**Crystals that contain germanium, with calculated Young's modulus and elastic constant C44**

The following values of Young's modulus and elastic constant C44 were obtained by calculation for 11 crystals that contain germanium. All calculations used MACE-MPA-0 as implemented in MACE.

| crystal | Young's modulus (GPa) | C44 (GPa) |
|---|---|---|
| Ge3N4 (I-43d) | 231.67 | 126 |
| Ti3Ni3SiGe2 (P-6) | 191.15 | 109 |
| Co4SiGe3 (R3) | 232.44 | 83 |
| ZrHfGe2O8 (I-4m2) | 203.36 | 77 |
| HfNiGe (P4/nmm) | 178.79 | 72 |
| PrMn2Ge2C (P4/mmm) | 165.87 | 62 |
| Ti2GeSnO6 (P4/mmm) | 182.82 | 61 |
| CeCuAgGe2 (I-4m2) | 108.43 | 45 |
| LaMoGe3 (P6_3/mmc) | 133.63 | 44 |
| Ge3Sn2C (P3m1) | 61.03 | 21 |
| SrGe4 (I4/mmm) | 25.57 | 10 |

- The data show that a higher Young's modulus is usually found alongside a higher elastic constant C44.
- Compared with Co4SiGe3, Ge3N4 has a higher elastic constant C44, 126 GPa against 83 GPa. Its Young's modulus, however, is lower: 231.67 GPa against 232.44 GPa.
- The highest elastic constant C44 in the table is that of Ge3N4, at 126 GPa, and the lowest is that of SrGe4, at 10 GPa.

It should be recorded that calculations of this type do not settle whether the crystals can be made, and some have not been made.